PBE calculations in Quantum ESPRESSO 7.5 give the minimum direct gap, mean nearest-neighbour distance and effective electron mass shown below for 13 crystals that contain boron.

| crystal | minimum direct gap (eV) | mean nearest-neighbour distance (Å) | electron mass (mₑ) |
|---|---|---|---|
| AuBS2 (I-42d) | 1.548 | 2.1005 | 0.21 |
| GaB3P4 (P-43m) | 0.402 | 2.0579 | 0.25 |
| InBSbP (R3m) | 0.543 | 2.2072 | 0.29 |
| B2PN (P-4m2) | 0.501 | 1.7403 | 0.29 |
| AlGaBAs3 (C222_1) | 1.138 | 2.2455 | 0.31 |
| Sr2HgB2O6 (R-3m) | 1.178 | 1.7215 | 0.36 |
| Al2GaB2N5 (R3m) | 3.390 | 1.7136 | 0.42 |
| Al2B3PN4 (Imm2) | 1.078 | 1.7606 | 0.52 |
| AlBN2 (P-6m2) | 2.914 | 1.6739 | 0.55 |
| LiGeBO4 (I-4) | 4.894 | 1.6022 | 0.60 |
| NaBF4 (Cmcm) | 7.979 | 1.5726 | 0.64 |
| Pb2B2O5 (P-1) | 2.912 | 1.6066 | 0.68 |
| YGa2B3N6 (P3m1) | 1.170 | 1.7167 | 1.89 |

The largest mean nearest-neighbour distance belongs to AlGaBAs3 (2.2455 Å), the smallest to NaBF4 (1.5726 Å). Broadly, a crystal with a larger minimum direct gap has a smaller mean nearest-neighbour distance. Compared with B2PN, AuBS2 has a larger minimum direct gap (1.548 eV, 0.501 eV) and still a larger mean nearest-neighbour distance (2.1005 Å, 1.7403 Å).